Mean nearest-neighbour distance and surface energy across films that contain zinc

Take 11 films that contain zinc. Their mean nearest-neighbour distance and surface energy were worked out with PET-OMAD-S in UPET 0.3.1, and that is what the table shows.

| crystal | crystal structure | film | mean nearest-neighbour distance (Å) | surface energy (J/m²) |
|---|---|---|---|---|
| ZnGeN2(100) | Pna2_1 | 11.0 Å | 1.851 | 1.69 |
| ZnCd2Te2S(010) | Cm | 6.6 Å | 2.469 | 0.32 |
| Zn4SeS3(010) | Cm | 5.8 Å | 2.282 | 0.45 |
| Zn3CdO4(11-20) | P3m1 | 5.0 Å | 1.923 | 0.92 |
| ZnCdSe2(11-20) | R3m | 6.2 Å | 2.449 | 0.36 |
| ZnSiN2(11-20) | R3m | 4.6 Å | 1.743 | 1.48 |
| Zn2Cd2TeSe3(010) | Cm | 6.3 Å | 2.483 | 0.27 |
| MgZn3SeS3(11-20) | R3m | 3.9 Å | 2.274 | 0.39 |
| Mg3ZnS4(11-20) | R-3m | 9.1 Å | 2.419 | 0.90 |
| NaYZnN2(100) | I4mm | 5.3 Å | 1.983 | 1.34 |
| MgZn2CdS4(11-20) | P3m1 | 9.8 Å | 2.329 | 0.44 |

ZnGeN2(100) comes out with the highest surface energy in the table, 1.69 J/m², while Zn2Cd2TeSe3(010) has the lowest, 0.27 J/m². If you sort by mean nearest-neighbour distance, the surface energies tend to drop as you go, so a larger mean nearest-neighbour distance mostly goes with a lower surface energy.

An exception is Mg3ZnS4(11-20): its mean nearest-neighbour distance is larger than that of MgZn3SeS3(11-20) (2.419 Å against 2.274 Å), yet its surface energy is higher (0.90 J/m² against 0.39 J/m²). The mean surface energy is 1.50 J/m² for the 3 crystals that contain nitrogen and 0.51 J/m² for all the rest.